Crystals that contain gallium, calculated mean nearest-neighbour distance, band gap, formation energy and density

VASP 6.6.1 calculations with r2SCAN provided the mean nearest-neighbour distance, band gap, formation energy and density of the 15 crystals that contain gallium in the table.

| crystal | structure | mean nearest-neighbour distance (Å) | band gap (eV) | formation energy (eV/atom) | density (g/cm³) |
|---|---|---|---|---|---|
| GaIn3Te4 | Pmmm | 3.0627 | 0.000 | −0.34 | 6.58 |
| Ga2TeSe | P4/mmm | 3.0215 | 0.000 | 0.07 | 6.24 |
| Sc2Ga | P6_3/mmc | 2.8689 | 0.000 | −0.55 | 4.33 |
| Al2Ga | Cmcm | 2.8011 | 0.000 | 0.06 | 4.22 |
| AlGa2Sb3 | Imm2 | 2.6596 | 0.855 | −0.24 | 5.05 |
| GaAu | Pnma | 2.6014 | 0.000 | −0.23 | 12.48 |
| Ga2InSbAs2 | Imm2 | 2.5434 | 0.000 | −0.33 | 5.47 |
| GaS | I4/mcm | 2.4706 | 0.384 | −0.54 | 3.99 |
| Ga3As2P | Cm | 2.3978 | 1.328 | −0.47 | 4.94 |
| ScGaAg2S4 | I-42m | 2.3750 | 1.716 | −0.94 | 4.18 |
| Ga4InP5 | Cm | 2.3747 | 1.775 | −0.48 | 4.29 |
| Al3Ga3AsP5 | Cm | 2.3700 | 1.842 | −0.62 | 3.47 |
| Ga6AsP5 | Cm | 2.3650 | 1.759 | −0.51 | 4.34 |
| YAl4Ga3N8 | Cm | 1.9180 | 2.794 | −1.21 | 4.61 |
| TaGaO4 | C2/m | 1.8925 | 4.656 | −2.70 | 6.96 |

Where the band gap is larger, the formation energy is mostly lower. AlGa2Sb3 and Sc2Ga are one exception. AlGa2Sb3 has the larger band gap of the two, 0.855 eV compared with 0.000 eV, while its formation energy, −0.24 eV/atom, is higher than that of Sc2Ga, −0.55 eV/atom. Of the crystals listed, Ga2TeSe has the highest formation energy (0.07 eV/atom) and TaGaO4 the lowest (−2.70 eV/atom).